**The work function and density of states near the Fermi level of films with (11-20) faces**

We look at 13 films with (11-20) faces in this table. The columns hold the work function and density of states near the Fermi level. Every value was calculated with the unnamed plane-wave code using r2SCAN. Before these calculations, each structure was relaxed with PBE.

```
crystal            crystal structure                     film  work function (eV)  DOS within 0.2 eV of the Fermi level (states/eV per atom)
TiNb3N4(11-20)                 P-6m2                    4.4 Å                 3.8                                                      0.699
Ti2AlC(11-20)               P6_3/mmc                    6.1 Å                 3.3                                                      0.674
Ni2Cu5Pt7(11-20)                   –  10 Å, Ni at the surface                 4.8                                                      0.653
Al4CuIr(11-20)                  R-3m                    4.1 Å                 4.5                                                      0.634
ZrTiInN(11-20)                 P-6m2                    8.0 Å                 3.4                                                      0.563
Cu5Ag2Pt7(11-20)                   –  10 Å, Ag at the surface                 4.6                                                      0.526
CuPt(11-20)                     R-3m                    9.6 Å                 4.9                                                      0.518
HfNbW2C3(11-20)                  R3m                    7.9 Å                 3.7                                                      0.479
GaHg2PtPb2(11-20)               R-3m                    9.5 Å                 4.2                                                      0.390
Al3NiPt(11-20)                     –   8 Å, Al at the surface                 4.8                                                      0.322
Ge2PbC(11-20)                  P-6m2                    9.8 Å                 4.1                                                      0.237
AlGaPN(11-20)                    R3m                    5.2 Å                 4.6                                                      0.237
Ta5V2N7(11-20)                     –   10 Å, V at the surface                 3.9                                                      0.165
```

In this table, knowing the work function of a crystal tells you little about its density of states near the Fermi level. The two are not clearly linked. Split the table in two. The 3 crystals that contain titanium have a mean work function of 3.5 eV. The others have a mean of 4.4 eV. Start with the extremes. CuPt(11-20) has the largest work function in the table, at 4.9 eV. Ti2AlC(11-20) has the smallest, at 3.3 eV.